Calculated band gaps of crystals that contain aluminium

For 8 crystals that contain aluminium, this entry gives band gaps as obtained from RPBE calculations in VASP. The crystal structures had been relaxed with r2SCAN before these calculations. Unlike the other columns, the mean atomic mass requires no calculation beyond the formula.

| crystal | structure | band gap (eV) | mean atomic mass (u) |
|---|---|---|---|
| AlBN2 | R3m | 3.3 | 16.5 |
| AlN | wurtzite | 4.3 | 20.5 |
| AlN | zinc blende | 3.4 | 20.5 |
| Al3Cu2Rh | Fmm2 | 0.0 | 51.8 |
| TiAlRu2 | P4/mmm | 0.0 | 69.2 |
| Al3Ga3Sb2As4 | Cm | 0.7 | 69.4 |
| AlRu | CsCl type | 0.0 | 64.0 |
| TiTaAl2 | C2/m | 0.0 | 70.7 |

In most cases, a crystal whose mean atomic mass is higher has a smaller band gap. Compared with Al3Cu2Rh, Al3Ga3Sb2As4 has a higher mean atomic mass, 69.4 u against 51.8 u. Even so, its band gap of 0.7 eV is larger than that of Al3Cu2Rh, 0.0 eV. Among the 3 crystals that contain nitrogen, the band gap averages 3.7 eV. The remaining crystals average 0.1 eV.